Shear modulus and formation energy of crystals of space group P-4m2 that contain sulfur

Calculated values (r2SCAN, the unnamed code) of the shear modulus and formation energy are listed for 6 crystals of space group P-4m2 that contain sulfur.

```
crystal    shear modulus (GPa)  formation energy (eV/atom)
Hg2TeS                     8.3                      -0.181
CdHgTeS                   11.9                      -0.418
CdHgS2                    15.8                      -0.524
CuInS2                    27.2                      -0.658
Zn2SeS                    32.7                      -0.913
Al3CuP2S2                 43.4                      -0.854
```

Of all entries, Al3CuP2S2 has the highest shear modulus and Hg2TeS the lowest: 43.4 GPa and 8.3 GPa. The shear modulus tends to be lower where the formation energy is higher.

Counterexample: Al3CuP2S2 and Zn2SeS. Formation energy: -0.854 eV/atom and -0.913 eV/atom. Shear modulus: 43.4 GPa and 32.7 GPa. So Al3CuP2S2 has the higher formation energy and yet the higher shear modulus. Of the crystals, 3 contain mercury. Their mean shear modulus is 12.0 GPa, against 34.4 GPa for the others.